Calculated elastic constant C13 and Poisson's ratio for crystals of space group P-3m1 that contain arsenic

Below are elastic constant C13 and Poisson's ratio of 9 crystals of space group P-3m1 that contain arsenic. All values were calculated with PET-OMat-S in UPET.

| crystal | C13 (GPa) | Poisson's ratio |
|---|---|---|
| CaMg2As2 | 24.4 | 0.2105 |
| Nb2AlAsS4 | 39.4 | 0.3131 |
| NbMnAs2 | 82.5 | 0.2163 |
| Cs3As2I9 | 2.7 | 0.2628 |
| Mg3As2 | 29.8 | 0.3193 |
| SrCa2As2 | 24.9 | 0.2599 |
| Nb2GaAsS4 | 28.2 | 0.4000 |
| VMnAs2 | 102.5 | 0.2679 |
| VCrAs2 | 105.1 | 0.1923 |

Nb2GaAsS4 has the highest Poisson's ratio at 0.4000. VCrAs2 has the lowest Poisson's ratio at 0.1923. Between elastic constant C13 and Poisson's ratio the table shows no evident link. Crystals that contain niobium (3 of them) average 0.3098 in Poisson's ratio. The others average 0.2521.